Calculated Debye temperature, Poisson's ratio and volume per atom of crystals of three elements

The table collects calculated Debye temperature, Poisson's ratio and volume per atom for 18 crystals of three elements. The method was PET-OMAD-S, and the program UPET.

| crystal | elastic Debye temperature (K) | Poisson's ratio | volume per atom (Å³) |
|---|---|---|---|
| AlInSe2 (C2/c) | 173.0 | 0.2837 | 25.06 |
| Au3PtSn4 (P2/m) | 184.7 | 0.3652 | 21.73 |
| ZnCd4Se5 (Cm) | 194.2 | 0.3562 | 26.88 |
| Cu3AsSe4 (P-43m) | 217.9 | 0.3795 | 20.97 |
| NaLiTe (P4/nmm) | 229.6 | 0.2454 | 24.44 |
| ZnSnAs2 (I-42d) | 260.1 | 0.2857 | 25.06 |
| In2AsP (Imma) | 262.9 | 0.3028 | 21.47 |
| Mg4TlSb (R-3m) | 265.1 | 0.2480 | 25.67 |
| In3Ru2Pb (Fmmm) | 274.0 | 0.2873 | 21.38 |
| Ti2SiGe (C2/m) | 356.4 | 0.3652 | 14.87 |
| LiSiGe (R3m) | 370.9 | 0.1708 | 18.43 |
| TaSbO5 (Pm) | 435.7 | 0.3424 | 13.81 |
| WMoN2 (Pmm2) | 470.9 | 0.3459 | 10.00 |
| GaMo6As (Pm-3) | 473.1 | 0.2765 | 14.78 |
| NbV5C3 (P31m) | 547.9 | 0.3212 | 11.13 |
| WMo3Si8 (Immm) | 654.0 | 0.1882 | 13.30 |
| HfSi7C8 (Pm) | 768.6 | 0.2504 | 11.01 |
| Ti2Al3C4 (P6_3/mmc) | 901.1 | 0.2113 | 10.67 |

Crystals with a higher Debye temperature mostly have a smaller volume per atom. An exception is Mg4TlSb: its Debye temperature is higher than that of Au3PtSn4 (265.1 K against 184.7 K), yet its volume per atom is larger (25.67 Å³ against 21.73 Å³).